What you see in the table are the bulk modulus, Young's modulus, mean nearest-neighbour distance and minimum direct gap of 11 crystals of space group R32 that contain oxygen, calculated with PBEsol using the unnamed code.

```
crystal  bulk modulus (GPa)  Young's modulus (GPa)  mean nearest-neighbour distance (Å)  minimum direct gap (eV)
MgSnO3                157.3                    205                                 2.05                    2.388
GaInO3                189.8                    199                                 2.03                    1.807
YAlO3                 181.9                    204                                 2.01                    4.264
GaFeO3                203.2                    206                                 1.94                    0.814
AlFeO3                211.0                    268                                 1.90                    0.786
YTlO3                 136.7                    113                                 2.22                    1.371
AlInO3                200.9                    234                                 1.97                    2.803
YInO3                 156.4                    158                                 2.18                    2.796
InFeO3                180.3                    166                                 2.05                    0.900
ScFeO3                188.2                    201                                 2.01                    0.968
YGaO3                 173.2                    172                                 2.06                    3.350
```

The bulk modulus is highest for AlFeO3 (211.0 GPa) and lowest for YTlO3 (136.7 GPa). The bulk modulus and the mean nearest-neighbour distance mostly pull in opposite directions here. Where the bulk modulus is higher, the mean nearest-neighbour distance is usually smaller. GaInO3 and YAlO3 go against the trend. GaInO3 has the higher bulk modulus of the two (189.8 GPa versus 181.9 GPa), but its mean nearest-neighbour distance of 2.03 Å is larger than the 2.01 Å we get for YAlO3.